# Worked example: maximum gap near the Fermi level, defect formation energy and maximum atomic spin moment of rubidium vacancies

Consider the following 10 rubidium vacancies. Their maximum gap near the Fermi level, defect formation energy and maximum atomic spin moment were calculated using VASP at the PBEsol level, and the results are given in the table.

| crystal | crystal structure | defect | max. gap near the Fermi level (eV) | defect formation energy (eV) | max. spin moment of an atom (μB) |
|---|---|---|---|---|---|
| RbF | rock salt | Rb vacancy, cell of 31 atoms | 5.78 | 5.67 | 0.092 |
| Rb2CaZnF6 | P4/mmm | Rb vacancy, cell of 29 atoms | 5.05 | 5.88 | 0.098 |
| Rb3As5O9 | P31m | Rb vacancy, cell of 33 atoms | 3.11 | 4.15 | 0.088 |
| Rb2SnCl6 | Fm-3m | Rb vacancy, cell of 35 atoms | 2.43 | 5.40 | 0.034 |
| Rb2S | Pnma | Rb vacancy (3-fold site), cell of 23 atoms | 2.16 | 0.98 | 0.077 |
| Rb4TiSe4 | P-43m | Rb vacancy, cell of 35 atoms | 2.14 | 2.90 | 0.155 |
| Rb2PtCl6 | Fm-3m | Rb vacancy, cell of 35 atoms | 1.74 | 5.27 | 0.099 |
| Rb3Cr2Cl9 | P6_3/mmc | Rb vacancy (12-fold site), cell of 27 atoms | 1.52 | 4.35 | 2.734 |
| RbNiCl3 | P6_3/mmc | Rb vacancy, cell of 29 atoms | 0.68 | 3.95 | 1.279 |
| Rb2MnTe2 | Ibam | Rb vacancy, cell of 29 atoms | 0.64 | 2.15 | 4.142 |

No crystal in the table exceeds the maximum gap near the Fermi level of the Rb vacancy in RbF, which is 5.78 eV, and none falls below that of the Rb vacancy in Rb2MnTe2, which is 0.64 eV. As a general tendency, where the maximum gap near the Fermi level is larger, the maximum atomic spin moment is smaller.

Compare the Rb vacancy in RbF with the Rb vacancy in Rb2SnCl6: the Rb vacancy in RbF has the larger maximum gap near the Fermi level, 5.78 eV as against 2.43 eV, and yet its maximum atomic spin moment (0.092 μB) is larger than that of the Rb vacancy in Rb2SnCl6 (0.034 μB). Averaged over the 4 crystals that contain chlorine, the maximum gap near the Fermi level comes to 1.59 eV, compared with 3.15 eV for the rest.